Below are minimum direct gaps for 8 crystals of four elements. The values come from rev-vdW-DF2 calculations run in Quantum ESPRESSO. Before these calculations, all structures had been relaxed with PBEsol. Mean atomic mass is a property of the formula, not a result of these runs.

| crystal | structure | minimum direct gap (eV) | mean atomic mass (u) |
|---|---|---|---|
| BaSrTi2O6 | P4mm | 2.248 | 41.67 |
| AlIn2As2P | Imm2 | 0.449 | 72.91 |
| SrTi2PbO6 | I-42m | 2.039 | 48.65 |
| Cs2ScInBr6 | Fm-3m | 2.100 | 90.50 |
| Cs2InBiBr6 | Fm-3m | 0.438 | 106.90 |
| Pb5Te2Se2S | Imm2 | 0.253 | 148.12 |
| Ba3ZrHf2O9 | P4/mmm | 3.572 | 66.95 |
| Pb5Te2SeS2 | R3m | 1.217 | 143.43 |

Crystals with a larger minimum direct gap mostly have a lower mean atomic mass. Against the trend, Cs2ScInBr6 has a larger minimum direct gap than AlIn2As2P, 2.100 eV against 0.449 eV, and a mean atomic mass that is higher, 90.50 u against 72.91 u. The minimum direct gap ranges from 0.253 eV for Pb5Te2Se2S to 3.572 eV for Ba3ZrHf2O9.